**Density, density of states near the Fermi level and volume per atom of crystals of space group C222 that contain silicon**

The table collects PBE results from GPAW for the density, density of states near the Fermi level and volume per atom of 15 crystals of space group C222 that contain silicon. The mean atomic mass is fixed by the formula and needs no calculation.

| crystal | mean atomic mass (u) | density (g/cm³) | DOS within 0.2 eV of the Fermi level (states/eV per atom) | volume per atom (Å³) |
|---|---|---|---|---|
| Ta2MoSi6 | 69.60 | 8.054 | 0.32 | 14.35 |
| NbMo2Si6 | 50.37 | 5.998 | 0.29 | 13.94 |
| TaW2Si6 | 79.68 | 9.464 | 0.26 | 13.98 |
| Ti2MoSi6 | 40.02 | 4.759 | 0.29 | 13.96 |
| Nb2CrSi6 | 45.15 | 5.391 | 0.42 | 13.91 |
| Nb2MnSi6 | 45.47 | 5.462 | 0.27 | 13.83 |
| Ta2CrSi6 | 64.71 | 7.721 | 0.40 | 13.92 |
| TaNb2Si6 | 59.47 | 6.708 | 0.38 | 14.72 |
| TiTa2Si4Ge2 | 74.15 | 8.152 | 0.25 | 15.11 |
| HfTa2Si6 | 78.77 | 8.616 | 0.22 | 15.18 |
| Ti2CrSi6 | 35.14 | 4.335 | 0.37 | 13.46 |
| ZrTa2Si6 | 69.07 | 7.505 | 0.22 | 15.28 |
| TiTa2Si6 | 64.25 | 7.336 | 0.24 | 14.54 |
| NbCr2Si6 | 40.60 | 5.196 | 0.45 | 12.97 |
| TaMo2Si6 | 60.15 | 7.160 | 0.30 | 13.95 |

The volume per atom and the mean atomic mass follow a common tendency, with a larger volume per atom generally going with a higher mean atomic mass. ZrTa2Si6 departs from this trend: its volume per atom is larger than that of TaW2Si6 (15.28 Å³ against 13.98 Å³), yet its mean atomic mass is lower (69.07 u against 79.68 u). Although the volume per atom of Nb2CrSi6 (13.91 Å³) is close to that of Ta2CrSi6 (13.92 Å³), the two differ clearly in mean atomic mass, with 45.15 u and 64.71 u.